**Table of change in volume per atom and distance to the site's neighbours: point defects in crystals that contain silicon**

This table covers 21 point defects in crystals that contain silicon. Their change in volume per atom and distance to the site's neighbours come from PBEsol calculations run in the unnamed code.

| crystal | crystal structure | defect | change in volume (%) | mean distance to neighbours (Å) |
|---|---|---|---|---|
| Nb3Si | Pm-3n | Ga-doped, cell of 32 atoms | 0.490 | 2.869 |
| Ta2SiGe | Pmm2 | Ga-doped, cell of 32 atoms | 0.244 | 2.860 |
| Hf3Si2 | P4/mbm | Sb-doped, cell of 30 atoms | 1.843 | 2.819 |
| Ti2SiGe | Pm | As-doped, cell of 32 atoms | 0.731 | 2.806 |
| PtSi | Pnma | Zr-doped, cell of 32 atoms | 1.352 | 2.750 |
| Ni4Pt4Si5Ge3 | Pm | 25% Ga | 2.049 | 2.742 |
| W3MoSi4Ge4 | I4mm | 5% In | 1.005 | 2.741 |
| TiSi | Cmmm | W-doped, cell of 32 atoms | 0.050 | 2.722 |
| Mg2Si2AsP3 | C2 | Te-doped, cell of 64 atoms | 0.409 | 2.713 |
| Ta2W2Si7Ge | Cm | As-doped, cell of 48 atoms | −0.010 | 2.676 |
| Si4Ge3SnC2 | Cm | Bi-doped, cell of 30 atoms | 2.432 | 2.615 |
| WMoSi4 | Imma | 25% Mn | −1.651 | 2.555 |
| Co2Si | Pnma | Fe-doped, cell of 24 atoms | 0.012 | 2.488 |
| Si6Ge3Sn | R3m | P-doped, cell of 70 atoms | −0.297 | 2.373 |
| MgSiN2 | Pna2_1 | Cl-doped, cell of 32 atoms | 5.534 | 2.294 |
| BeAg2SiS4 | I-4 | Ge-doped, cell of 40 atoms | 0.691 | 2.239 |
| MnSiN2 | Pna2_1 | Sb-doped, cell of 32 atoms | 3.208 | 2.097 |
| ZnSiO3 | R-3 | 12.5% Sn | 3.545 | 2.036 |
| In2Si2O7 | Fd-3m | Ga-doped, cell of 44 atoms | 2.045 | 1.964 |
| Cu2SiS3 | Cc | B-doped, cell of 36 atoms | −2.253 | 1.959 |
| LuScSi2O7 | C2 | Al-doped, cell of 44 atoms | 1.122 | 1.756 |

The change in volume per atom and the distance to the site's neighbours vary here without an evident connection.